# Computed effective hole mass and density for crystals of space group P3m1 that contain sulfur

The table lists the effective hole mass and density of 10 crystals of space group P3m1 that contain sulfur, calculated with PBE in GPAW 26.7.0.

| crystal | hole mass (mₑ) | density (g/cm³) |
|---|---|---|
| MgPb2SeS2 | 0.22 | 6.465 |
| Zn5CdSeS5 | 0.42 | 4.345 |
| Zn5Hg3S8 | 0.34 | 5.461 |
| Cd3SeS2 | 0.31 | 4.912 |
| ZnPb2S3 | 0.71 | 5.422 |
| Zn3HgSe2S2 | 0.24 | 5.466 |
| Zn5CdS6 | 0.57 | 4.153 |
| Zn2CdS3 | 0.47 | 4.270 |
| CdS | 0.30 | 4.634 |
| Ca3Se2S | 0.68 | 3.345 |

The highest density in the table belongs to MgPb2SeS2 (6.465 g/cm³). The lowest belongs to Ca3Se2S (3.345 g/cm³). In general, the effective hole mass is smaller where the density is higher, although the trend is not strict. ZnPb2S3 and Zn5CdSeS5 run against this tendency. The density of ZnPb2S3 is higher (5.422 g/cm³ against 4.345 g/cm³), yet its effective hole mass is larger (0.71 mₑ against 0.42 mₑ). The comparison of Zn5Hg3S8 with CdS yields a further exception. Of the two, Zn5Hg3S8 has the higher density, 5.461 g/cm³ as opposed to 4.634 g/cm³. Its effective hole mass, however, is larger: 0.34 mₑ for Zn5Hg3S8 against 0.30 mₑ for CdS. Separating the table into the 5 crystals that contain cadmium and the rest gives mean values of density of 4.463 g/cm³ and 5.232 g/cm³, respectively.